The values of densities of states near the Fermi level shown here for 13 crystals that contain silicon come from LDA calculations carried out in VASP. Before these calculations, all structures had been relaxed using PBE. The mean atomic mass was worked out from the formula of each crystal, not from the calculations.

```json
[
  {"crystal": "Ti2MoSi2C5", "structure": "R3m", "DOS within 0.2 eV of the Fermi level (states/eV per atom)": 0.37, "mean atomic mass (u)": 30.79},
  {"crystal": "CePtSi2", "structure": "Cmcm", "DOS within 0.2 eV of the Fermi level (states/eV per atom)": 1.47, "mean atomic mass (u)": 97.84},
  {"crystal": "TaSi3C4", "structure": "P3m1", "DOS within 0.2 eV of the Fermi level (states/eV per atom)": 0.30, "mean atomic mass (u)": 39.16},
  {"crystal": "Mn2SiGe", "structure": "P2_1", "DOS within 0.2 eV of the Fermi level (states/eV per atom)": 0.82, "mean atomic mass (u)": 52.65},
  {"crystal": "PtSi", "structure": "Pnma", "DOS within 0.2 eV of the Fermi level (states/eV per atom)": 0.24, "mean atomic mass (u)": 111.58},
  {"crystal": "BaCa4Si3", "structure": "P4/mmm", "DOS within 0.2 eV of the Fermi level (states/eV per atom)": 0.66, "mean atomic mass (u)": 47.74},
  {"crystal": "Ti2NiSi6", "structure": "Immm", "DOS within 0.2 eV of the Fermi level (states/eV per atom)": 0.60, "mean atomic mass (u)": 35.88},
  {"crystal": "CoPtSiGe", "structure": "P2_1", "DOS within 0.2 eV of the Fermi level (states/eV per atom)": 0.40, "mean atomic mass (u)": 88.68},
  {"crystal": "Nb3SiC2N2", "structure": "P-6m2", "DOS within 0.2 eV of the Fermi level (states/eV per atom)": 0.34, "mean atomic mass (u)": 44.85},
  {"crystal": "CoCuSiGe", "structure": "Pmn2_1", "DOS within 0.2 eV of the Fermi level (states/eV per atom)": 0.37, "mean atomic mass (u)": 55.80},
  {"crystal": "NiPdSi2", "structure": "P2_1/m", "DOS within 0.2 eV of the Fermi level (states/eV per atom)": 0.33, "mean atomic mass (u)": 55.32},
  {"crystal": "BaSc4Si3", "structure": "P4/mmm", "DOS within 0.2 eV of the Fermi level (states/eV per atom)": 0.77, "mean atomic mass (u)": 50.18},
  {"crystal": "Fe3Ni3Si2", "structure": "Pmmm", "DOS within 0.2 eV of the Fermi level (states/eV per atom)": 0.76, "mean atomic mass (u)": 49.97}
]
```

- The density of states near the Fermi level ranges from 0.24 states/eV per atom for PtSi up to 1.47 states/eV per atom for CePtSi2.
- The table shows no clear relationship between the density of states near the Fermi level and the mean atomic mass.
- Taking only the 3 crystals that contain carbon, the mean density of states near the Fermi level is 0.34 states/eV per atom. For the others it is 0.64 states/eV per atom.